The following 9 crystals that contain selenium are listed with their effective electron mass, effective hole mass and volume per atom, as calculated in GPAW 26.7.0 with PBE.

```
crystal            electron mass (mₑ)  hole mass (mₑ)  volume per atom (Å³)
Zn6Te3SeS2 (P31m)                0.11            0.22                25.198
ZnCdSeS (Pmm2)                   0.10            0.24                24.585
CaPbSe2 (R-3m)                   0.21            0.29                28.446
Sr2Zr2Se5O (Amm2)                0.51            0.36                27.342
Y4MgZnSe8 (F-43m)                0.23            0.42                27.838
MgZnSeS (Pmm2)                   0.17            0.43                23.326
GaTlTeSe (Fmmm)                  0.44            0.50                30.110
Cs2TeSe2 (Cmc2_1)                0.53            1.61                41.184
Cs4Ga3BSe12 (P1)                 0.77            1.93                34.302
```

Effective electron mass and volume per atom tend to rise together: where effective electron mass is larger, volume per atom is mostly larger. Compare Sr2Zr2Se5O and CaPbSe2: effective electron mass 0.51 mₑ against 0.21 mₑ, volume per atom 27.342 Å³ against 28.446 Å³. Here the larger effective electron mass comes with a volume per atom that is smaller. Volume per atom ranges from 23.326 Å³ for MgZnSeS to 41.184 Å³ for Cs2TeSe2.